**Films with (100) faces: mean nearest-neighbour distance, minimum direct gap and electron affinity**

Below are 13 films with (100) faces with their mean nearest-neighbour distance, minimum direct gap and electron affinity. Each value was calculated in VASP 6.6.1 with r2SCAN.

| crystal | crystal structure | film | mean nearest-neighbour distance (Å) | minimum direct gap (eV) | electron affinity (eV) |
|---|---|---|---|---|---|
| NaBF4(100) | Cmcm | 6.8 Å | 1.547 | 9.03 | 1.0 |
| HfSiO4(100) | P-42_1m | 6.7 Å | 1.694 | 4.04 | 4.1 |
| AlInAs2(100) | Pmn2_1 | 8.3 Å | 2.484 | 1.64 | 3.9 |
| Hg3Te2Se(100) | I-4m2 | 6.8 Å | 2.727 | 0.80 | 4.4 |
| Zn3TeSeS(100) | Imm2 | 6.1 Å | 2.390 | 1.97 | 3.5 |
| AlIn2Sb3(100) | I-4m2 | 6.9 Å | 2.761 | 0.85 | 4.5 |
| YOF(100) | P4/nmm | 9.5 Å | 2.241 | 4.75 | 0.9 |
| MgHg2Te3(100) | I-4m2 | 9.2 Å | 2.773 | 1.30 | 4.1 |
| CaLaAlO4(100) | I4mm | 5.6 Å | 2.012 | 2.46 | 1.6 |
| K2S3(100) | Cmc2_1 | 10.8 Å | 2.503 | 1.75 | 3.1 |
| AlInTl2Se4(100) | I-42m | 8.0 Å | 2.653 | 1.51 | 4.8 |
| Sc2GeTe4(100) | I-4m2 | 8.7 Å | 2.800 | 0.73 | 4.1 |
| InCd2CuS4(100) | I-42m | 14.1 Å | 2.393 | 1.17 | 4.1 |

Among these crystals, the electron affinity of AlInTl2Se4(100) is largest, at 4.8 eV. The electron affinity of YOF(100) is smallest, at 0.9 eV. Crystals with a larger electron affinity mostly have a smaller minimum direct gap. There are exceptions. Compare AlInTl2Se4(100) and Sc2GeTe4(100). AlInTl2Se4(100) has the larger electron affinity, 4.8 eV against 4.1 eV. But its minimum direct gap is larger, 1.51 eV against 0.73 eV.